**Calculated lattice parameter c, band gap and lattice parameter b of crystals of space group C222_1 that contain arsenic**

PBE calculations in VASP give the lattice parameter c, band gap and lattice parameter b of the 7 crystals of space group C222_1 that contain arsenic listed here.

```json
[
  {"crystal": "AlGa2AsPN", "c (Å)": 5.2291, "band gap (eV)": 0.70, "b (Å)": 15.34},
  {"crystal": "AlGaBAs3", "c (Å)": 5.4043, "band gap (eV)": 1.12, "b (Å)": 16.14},
  {"crystal": "Ga3AsP2", "c (Å)": 5.5834, "band gap (eV)": 1.09, "b (Å)": 16.74},
  {"crystal": "Al3As2P", "c (Å)": 5.6546, "band gap (eV)": 1.49, "b (Å)": 16.96},
  {"crystal": "AlGa2As3", "c (Å)": 5.7445, "band gap (eV)": 0.68, "b (Å)": 17.23},
  {"crystal": "Al3SbAs2", "c (Å)": 5.9005, "band gap (eV)": 1.28, "b (Å)": 17.65},
  {"crystal": "GaIn2As3", "c (Å)": 6.0373, "band gap (eV)": 0.00, "b (Å)": 18.09}
]
```

At 6.0373 Å, the lattice parameter c of GaIn2As3 is the largest in the table. At 5.2291 Å, that of AlGa2AsPN is the smallest. Every crystal holds the same place whether sorted by lattice parameter b or by lattice parameter c. Averaged over the 3 crystals that contain phosphorus, the lattice parameter c is 5.4890 Å, against 5.7717 Å for the others.